## Lattice parameter a, Drude plasma energy and product of resistivity and mean free path for a set of crystals with the Heusler structure

The table lists the lattice parameter a, Drude plasma energy and product of resistivity and mean free path of 8 crystals with the Heusler structure, calculated with r2SCAN in the unnamed plane-wave code.

| crystal | a (Å) | Drude plasma energy (eV) | resistivity × mean free path (×10⁻¹⁶ Ω m²) |
|---|---|---|---|
| Hf2AlCu | 6.562 | 2.63 | 27.664 |
| ScInCu2 | 6.362 | 4.97 | 13.366 |
| Al2RhRu | 5.951 | 6.48 | 10.904 |
| TiTaRu2 | 6.224 | 4.97 | 10.095 |
| Ti2CuMo | 6.196 | 4.61 | 9.310 |
| NbWMo2 | 6.372 | 7.59 | 7.504 |
| TaCuRu2 | 6.096 | 5.43 | 6.588 |
| TiTaMo2 | 6.375 | 7.84 | 4.999 |

Of all crystals listed, Hf2AlCu has the largest lattice parameter a (6.562 Å), while Al2RhRu has the smallest lattice parameter a (5.951 Å). The data give no clear sign that the lattice parameter a depends on the product of resistivity and mean free path. Averaged over the 3 crystals that contain ruthenium, the lattice parameter a is 6.090 Å, against 6.373 Å for the rest.